### Calculated mean nearest-neighbour distance, effective hole mass and band gap of crystals of space group P6_3

For 9 crystals of space group P6_3, the table reports the mean nearest-neighbour distance, effective hole mass and band gap. All entries come from PBE calculations that we run in VASP.

| crystal | mean nearest-neighbour distance (Å) | hole mass (mₑ) | band gap (eV) |
|---|---|---|---|
| La3AgGeS7 | 2.4825 | 1.1 | 1.99 |
| La3AgSiS7 | 2.4398 | 1.3 | 1.97 |
| AgIO3 | 1.9702 | 2.8 | 2.26 |
| KAlGeO4 | 1.9350 | 2.4 | 3.71 |
| AlTlSiO4 | 1.8558 | 2.0 | 4.25 |
| SiSbAsO7 | 1.7637 | 3.0 | 2.11 |
| NaAlSiO4 | 1.7619 | 2.2 | 4.04 |
| LiAgSO4 | 1.7042 | 4.9 | 2.72 |
| NaLiSO4 | 1.6845 | 3.2 | 4.85 |

The effective hole mass and the mean nearest-neighbour distance run in opposite directions: where the effective hole mass is larger, the mean nearest-neighbour distance is usually smaller. AgIO3 and AlTlSiO4 illustrate a departure: the effective hole mass is 2.8 mₑ for AgIO3 and 2.0 mₑ for AlTlSiO4, but the mean nearest-neighbour distance of AgIO3 (1.9702 Å) is larger than that of AlTlSiO4 (1.8558 Å). LiAgSO4 has the largest effective hole mass in the table (4.9 mₑ), and La3AgGeS7 has the smallest effective hole mass (1.1 mₑ).